Crystals with the Heusler structure: calculated formation energy and lattice parameter a

For this exercise we took 16 crystals with the Heusler structure and calculated their formation energy and lattice parameter a with MACE-MPA-0, using MACE 0.3.16. The results are in the table.

| crystal | formation energy (eV/atom) | a (Å) |
|---|---|---|
| GaCoRe2 | 0.302 | 6.019 |
| Li2AgSb | −0.420 | 6.553 |
| LiAl2Pd | −0.634 | 6.097 |
| NiAu2Sn | 0.058 | 6.519 |
| LiAg2Sn | −0.232 | 6.651 |
| MnCo2Sn | −0.126 | 5.991 |
| Lu2MgIn | −0.268 | 7.400 |
| LiZn2Ni | −0.248 | 5.897 |
| TiNi2Ag | −0.111 | 6.036 |
| LiPd2Sn | −0.663 | 6.348 |
| TaZn2Ru | 0.101 | 6.178 |
| CrAlCo2 | −0.245 | 5.709 |
| LiGa2Ru | −0.350 | 6.024 |
| MnPd2As | −0.244 | 6.293 |
| LiMnPd2 | −0.381 | 6.126 |
| ScGa2Au | −0.394 | 6.623 |

We looked for a trend between the lattice parameter a and the formation energy and did not find one in this table. Averaged over the 4 crystals that contain palladium, the formation energy was −0.481 eV/atom. Averaged over the others, it was −0.161 eV/atom. Of all the crystals, GaCoRe2 had the highest formation energy (0.302 eV/atom), while LiPd2Sn had the lowest (−0.663 eV/atom). With a lattice parameter a of 6.178 Å, TaZn2Ru was almost level with LiMnPd2 at 6.126 Å. The formation energy, however, was 0.101 eV/atom for TaZn2Ru and −0.381 eV/atom for LiMnPd2.